## Band gap and effective hole mass across crystals that contain aluminium

The rows hold 11 crystals that contain aluminium. Their band gap and effective hole mass are calculated values, obtained with r2SCAN in VASP. The geometries come from an earlier relaxation with PBEsol. The mean atomic masses need no calculation. The formulas fix them.

| crystal | structure | mean atomic mass (u) | band gap (eV) | hole mass (mₑ) |
|---|---|---|---|---|
| Al2GaBN4 | Pm | 23.8 | 4.21 | 0.68 |
| AlB4N5 | R3m | 14.0 | 3.25 | 0.96 |
| Mg2ZnAl2Si3N8 | Pm | 22.8 | 2.60 | 0.99 |
| YAl2GaN4 | P-42m | 33.6 | 2.34 | 1.48 |
| ScAl2InN4 | R3m | 33.7 | 2.01 | 0.71 |
| Al2GaInP4 | Cm | 45.3 | 1.74 | 0.30 |
| Al5InP6 | P3m1 | 36.3 | 1.68 | 0.41 |
| AlInP2 | R3m | 50.9 | 1.68 | 0.29 |
| Al5Sb2P3 | I-4m2 | 47.1 | 1.20 | 0.29 |
| YScAlN3 | Imm2 | 33.8 | 0.98 | 0.43 |
| AlBAsN | R3m | 31.7 | 0.54 | 0.30 |

Where the effective hole mass is larger, the mean atomic mass is mostly lower. YScAlN3 breaks the tendency. With 0.43 mₑ, its effective hole mass is larger than the 0.30 mₑ of AlBAsN. Its mean atomic mass of 33.8 u is higher than the 31.7 u of AlBAsN. The 4 crystals that contain phosphorus have a mean effective hole mass of 0.32 mₑ. The others average 0.79 mₑ.

Some of these crystals exist only on paper. Calculations of this kind do not show which ones can be made.